Crystals of space group Cm that contain oxygen and their calculated lattice parameter c, volume per atom and band gap

These 7 crystals of space group Cm that contain oxygen are listed with their lattice parameter c, volume per atom and band gap, which we calculated with PBEsol in ABINIT.

```
crystal     c (Å)  volume per atom (Å³)  band gap (eV)
Y2HfTiO7    5.373                  15.2           4.31
Y2VAlO7     4.994                  13.9           2.92
ZnCdO2      5.950                  13.7           0.00
ZrHfTi2O8   7.742                  12.6           2.77
Sc2TiSiO7   4.942                  12.1           4.16
Li3AlGa2O6  5.461                  10.5           1.20
Li3Al2GaO6  5.433                  10.3           1.52
```

The largest lattice parameter c belongs to ZrHfTi2O8, at 7.742 Å, and the smallest lattice parameter c to Sc2TiSiO7, at 4.942 Å. A larger band gap usually comes with a smaller lattice parameter c here, with some exceptions. The trend fails for ZrHfTi2O8 and Li3AlGa2O6. ZrHfTi2O8 leads in band gap, 2.77 eV to 1.20 eV, and yet its lattice parameter c of 7.742 Å is larger than the 5.461 Å of Li3AlGa2O6.

Calculated with PBEsol, band gaps are usually smaller than what is measured.